Crystals of space group P-62m: volume per atom, density and density of states near the Fermi level

We ran PBE calculations in VASP for 9 crystals of space group P-62m, and the table gives their volume per atom, density and density of states near the Fermi level. Mean atomic masses are listed for reference. They follow from the formula alone.

| crystal | volume per atom (Å³) | density (g/cm³) | DOS within 0.2 eV of the Fermi level (states/eV per atom) | mean atomic mass (u) |
|---|---|---|---|---|
| CaCuSi | 18.667 | 3.905 | 0.506 | 43.90 |
| TaP | 18.053 | 9.747 | 0.354 | 105.96 |
| Zr6Ga2Co | 19.902 | 6.913 | 1.187 | 82.86 |
| Ti6Sn2B | 16.997 | 5.812 | 0.670 | 59.49 |
| CoCuP | 11.476 | 7.401 | 0.741 | 51.15 |
| Cs3NbAl2B3 | 25.711 | 4.148 | 1.025 | 64.23 |
| TiCoSi | 12.967 | 5.758 | 0.758 | 44.96 |
| ZrCoP | 14.066 | 7.128 | 0.632 | 60.38 |
| In3CuTe2S3 | 34.716 | 4.036 | 0.316 | 84.38 |

In this table, the mean atomic mass and the density of states near the Fermi level are not related in any clear way.